# Results for crystals of space group I4/mmm: densities of states near the Fermi level

Calculations with PW91 in VASP were carried out for 9 crystals of space group I4/mmm. The table gives the resulting densities of states near the Fermi level. The geometries were taken from an earlier relaxation carried out with PBE. The mean atomic mass requires no calculation of the crystal, as it is fixed by the chemical formula.

| crystal | mean atomic mass (u) | DOS within 0.2 eV of the Fermi level (states/eV per atom) |
|---|---|---|
| YNi2Si2 | 52 | 0.623 |
| CaNi2As2 | 61 | 0.517 |
| Pd2Si | 80 | 0.422 |
| Ba2CuI2Cl4 | 82 | 0.331 |
| In4Ni | 104 | 0.485 |
| In4Cu | 105 | 0.403 |
| In4Ag | 113 | 0.397 |
| In | 115 | 0.453 |
| Pt2Si | 139 | 0.253 |

There is a general tendency for the density of states near the Fermi level to be lower in crystals with a higher mean atomic mass. One departure from the trend concerns In and Ba2CuI2Cl4. With a mean atomic mass of 115 u, In lies above Ba2CuI2Cl4 at 82 u, but its density of states near the Fermi level, 0.453 states/eV per atom, is higher than that of Ba2CuI2Cl4, 0.331 states/eV per atom.

The comparison of In4Ni with Pd2Si gives a further counterexample. Here In4Ni has the higher mean atomic mass (104 u versus 80 u), and its density of states near the Fermi level, at 0.485 states/eV per atom, is nevertheless higher than the value of 0.422 states/eV per atom for Pd2Si. The density of states near the Fermi level ranges from 0.253 states/eV per atom for Pt2Si to 0.623 states/eV per atom for YNi2Si2.